Below, the effective hole mass and effective electron mass of 6 crystals of space group P4/mmm are shown. These values were obtained from LDA calculations in SIESTA 5.4.2. A separate method, PBEsol, was used earlier to relax the structures. Unlike the other columns, the mean atomic mass is taken from the formula. No calculation is needed for it.

| crystal | mean atomic mass (u) | hole mass (mₑ) | electron mass (mₑ) |
|---|---|---|---|
| SrTiAl2O6 | 29 | 0.620 | 0.834 |
| Ba2NbAlO6 | 49 | 1.411 | 0.395 |
| SrHfAl2O6 | 42 | 0.800 | 0.538 |
| SrZrAl2O6 | 33 | 0.769 | 0.579 |
| SrHf2SnO6 | 66 | 0.484 | 0.628 |
| Sr2NbGaO6 | 43 | 1.287 | 0.390 |

A tendency is seen between effective hole mass and effective electron mass. Where the effective hole mass is larger, the effective electron mass is mostly smaller. Against this tendency, the effective electron mass of SrTiAl2O6 (0.834 mₑ) is larger than that of SrHf2SnO6 (0.628 mₑ), although SrTiAl2O6 has a larger effective hole mass (0.620 mₑ against 0.484 mₑ).